**Computed values for crystals of space group P4/mmm: densities of states near the Fermi level**

Calculated with PBE in Quantum ESPRESSO 7.5, the densities of states near the Fermi level of 13 crystals of space group P4/mmm are set out below. The mean atomic mass is not a calculated result but follows from the formula.

```
crystal    DOS within 0.2 eV of the Fermi level (states/eV per atom)  mean atomic mass (u)
Y2TiCoO6                                                       0.185                 38.06
TiNbSn2O6                                                      0.283                 47.42
Ca2NbSbO6                                                      0.285                 39.08
Al2CoAg                                                        0.312                 55.19
Na3SeS2                                                        0.314                 35.34
MnPt                                                           0.373                125.01
Al3Rh                                                          0.394                 45.96
LiNb2BiO6                                                      0.412                 49.77
CaOsSO2                                                        0.420                 58.87
In2TeSe                                                        0.445                109.05
InSn                                                           0.502                116.76
FeRe2SnC                                                       0.913                111.80
Cr6IrRuN2                                                      1.274                 63.33
```

The densities of states near the Fermi level and mean atomic masses broadly rise together: crystals with a higher density of states near the Fermi level mostly show a higher mean atomic mass. One departure from the tendency involves Cr6IrRuN2 and MnPt. Although Cr6IrRuN2 has the higher density of states near the Fermi level of the two, at 1.274 states/eV per atom against 0.373 states/eV per atom, its mean atomic mass of 63.33 u is lower than the 125.01 u of MnPt. Another exception is found for Na3SeS2 and TiNbSn2O6. Of the two, Na3SeS2 has the higher density of states near the Fermi level, at 0.314 states/eV per atom against 0.283 states/eV per atom, but its mean atomic mass (35.34 u) is lower than that of TiNbSn2O6 (47.42 u). Not all of the crystals considered here are necessarily obtainable in practice, as calculations of this kind cannot show that. Some are purely hypothetical.